### Calculated values of band gap and electron affinity across films with (11-20) faces

For 17 films with (11-20) faces, we calculated the band gap and electron affinity with optB88-vdW, using CP2K, and the results are collected in the table below. Before these calculations, the structures had been relaxed with PBEsol.

| crystal | crystal structure | film | band gap (eV) | electron affinity (eV) |
|---|---|---|---|---|
| Al3Ga2B5N10(11-20) | – | 7 Å, Ga at the surface | 2.01 | 3.462 |
| Ga3SbAs2(11-20) | P3m1 | 4.1 Å | 1.24 | 3.907 |
| SrAlGeH(11-20) | P3m1 | 4.2 Å | 0.49 | 3.349 |
| BaCaF4(11-20) | R-3m | 4.1 Å | 5.85 | 1.284 |
| Al2SbAs(11-20) | R3m | 12.6 Å | 0.81 | 4.382 |
| AlBN2(11-20) | – | 7 Å, Al at the surface | 2.45 | 2.756 |
| Al2GaP3(11-20) | P3m1 | 3.9 Å | 2.19 | 3.864 |
| KLuF4(11-20) | R-3m | 5.8 Å | 5.78 | 2.311 |
| SnC(11-20) | wurtzite | 5.3 Å, H-capped | 3.26 | 1.995 |
| LaYO3(11-20) | P3m1 | 7.6 Å | 2.74 | 1.649 |
| Ga3In2As5(11-20) | R3m | 4.1 Å | 1.51 | 3.649 |
| ScAlN2(11-20) | R-3m | 9.1 Å | 0.97 | 3.112 |
| SrHfBiSb(11-20) | R3m | 4.3 Å | 0.82 | 3.510 |
| Sc2Al3B5N10(11-20) | – | 7 Å, Sc at the surface | 1.91 | 1.678 |
| TlBiTeSe(11-20) | R3m | 6.6 Å | 0.22 | 4.301 |
| GaBSb2(11-20) | P3m1 | 7.9 Å | 0.47 | 4.277 |
| AlInSbAs(11-20) | R3m | 6.5 Å | 0.16 | 4.880 |

In general, the band gap is smaller where the electron affinity is larger, although the trend is not strict. An exception is Al2GaP3(11-20): its electron affinity is larger than that of ScAlN2(11-20) (3.864 eV against 3.112 eV), yet its band gap is larger (2.19 eV against 0.97 eV). The comparison of Ga3SbAs2(11-20) with SrAlGeH(11-20) departs from the tendency as well, since Ga3SbAs2(11-20) has the larger electron affinity, 3.907 eV compared with 3.349 eV, while its band gap is larger, at 1.24 eV against 0.49 eV. The largest electron affinity in the table belongs to AlInSbAs(11-20) (4.880 eV), and the smallest belongs to BaCaF4(11-20) (1.284 eV). The 5 crystals that contain antimony have a mean electron affinity of 4.191 eV, while the others average 2.784 eV.